This entry lists 9 crystals of two elements together with their volume per atom and density, which I obtained from BEEF-vdW calculations in VASP.

| crystal | volume per atom (Å³) | density (g/cm³) |
|---|---|---|
| TiO2 (P4_2/mnm) | 10.76 | 4.1 |
| TiCo3 (Cu3Au type) | 11.79 | 7.9 |
| SnO2 (rutile) | 12.69 | 6.6 |
| NbRh (P4/mmm) | 15.98 | 10.2 |
| NbIr (P4/mmm) | 16.13 | 14.7 |
| InPd (CsCl type) | 18.49 | 9.9 |
| GaP (wurtzite) | 21.03 | 4.0 |
| In2Au (antifluorite) | 26.37 | 9.0 |
| CdS (wurtzite) | 26.71 | 4.5 |

In this set the volume per atom is smallest for TiO2 (10.76 Å³) and largest for CdS (26.71 Å³). There is no clear tendency linking the density to the volume per atom among these crystals. The relation I use is simple: the mean atomic mass in u, divided by the volume per atom in Å³, times 1.6605, gives the density in g/cm³. The volume per atom hardly differs between In2Au (26.37 Å³) and CdS (26.71 Å³), while the density does, 9.0 g/cm³ against 4.5 g/cm³.